Crystals of space group Pnma that contain sulfur compared by band gap and lattice parameter a

Calculations with LDA in CP2K supplied the band gap and lattice parameter a shown for the 9 crystals of space group Pnma that contain sulfur in this table.

| crystal | band gap (eV) | a (Å) |
|---|---|---|
| CuPS | 0.0 | 10.9275 |
| CdBiS2Cl | 1.8 | 9.2864 |
| GeS | 0.8 | 10.1789 |
| SbSI | 1.4 | 8.3571 |
| CuAsS | 0.0 | 11.2013 |
| BiSBr | 1.7 | 8.0470 |
| SnS | 0.6 | 10.9626 |
| SnSO4 | 3.8 | 8.5073 |
| Sb2S3 | 1.0 | 11.0949 |

There is a broad tendency for the band gap to move opposite to the lattice parameter a, so that a larger lattice parameter a mostly comes with a smaller band gap. Not every pair follows it, however. For CdBiS2Cl the lattice parameter a is 9.2864 Å and for SbSI it is 8.3571 Å, so CdBiS2Cl has the larger lattice parameter a, but its band gap of 1.8 eV is larger than the 1.4 eV found for SbSI. Another departure from the trend appears with SnSO4 and BiSBr. Although the lattice parameter a of SnSO4 is larger (8.5073 Å compared with 8.0470 Å for BiSBr), its band gap (3.8 eV) is larger than that of BiSBr (1.7 eV). Band gaps calculated with LDA are usually smaller than measured ones.